Calculated elastic constant C12 and formation energy for crystals that contain iron

For 8 crystals that contain iron we have calculated the elastic constant C12 and formation energy with PET-OMat-S, and the runs were done in UPET. The results are tabulated below. The mean atomic mass is not a calculated result. It follows directly from the formula.

| crystal | C12 (GPa) | mean atomic mass (u) | formation energy (eV/atom) |
|---|---|---|---|
| VFe2N3 (P-3m1) | 98.8 | 34.11 | -0.207 |
| Ga2Fe3Co3C (P4mm) | 91.3 | 55.09 | -0.113 |
| MnFe2Ni9 (P4/mmm) | 129.6 | 57.91 | -0.101 |
| Fe2Co3Ni3 (R-3m) | 146.7 | 58.07 | 0.057 |
| Fe2Ni5Pt (P4/mmm) | 83.1 | 75.03 | -0.123 |
| ZrInFeCo (F-43m) | 90.3 | 80.21 | -0.161 |
| FeNi2Pt (R-3m) | 146.2 | 92.08 | -0.027 |
| Fe2CoNi2Pt5 (P4mm) | 43.2 | 126.34 | -0.162 |

Elastic constant C12 runs from 43.2 GPa for Fe2CoNi2Pt5 up to 146.7 GPa for Fe2Co3Ni3. There is a general tendency in the table for a higher elastic constant C12 to go with a higher formation energy, although it does not hold for every pair. VFe2N3 goes against this: its elastic constant C12 is higher than that of Fe2Ni5Pt (98.8 GPa against 83.1 GPa), yet its formation energy is lower (-0.207 eV/atom against -0.123 eV/atom).